Calculated density of states near the Fermi level and lattice parameter a of crystals with the cubic Laves structure

This table holds calculated density of states near the Fermi level and lattice parameter a for 8 crystals with the cubic Laves structure. The method is PBE, and the program is GPAW 26.7.0.

| crystal | DOS within 0.2 eV of the Fermi level (states/eV per atom) | a (Å) |
|---|---|---|
| Co2Mo | 1.53 | 6.63 |
| HfCo2 | 1.28 | 6.89 |
| ScNi2 | 0.78 | 6.91 |
| ZrMn2 | 1.07 | 7.02 |
| MgCu2 | 0.41 | 7.06 |
| LuNi2 | 0.68 | 7.08 |
| HfMo2 | 0.54 | 7.57 |
| SrPd2 | 0.46 | 7.93 |

Of all entries, SrPd2 has the largest lattice parameter a (7.93 Å) and Co2Mo the smallest (6.63 Å). Crystals with a higher density of states near the Fermi level mostly have a smaller lattice parameter a. HfMo2 and MgCu2 break the pattern. The density of states near the Fermi level of HfMo2 is higher (0.54 states/eV per atom against 0.41 states/eV per atom), but its lattice parameter a is larger (7.57 Å against 7.06 Å).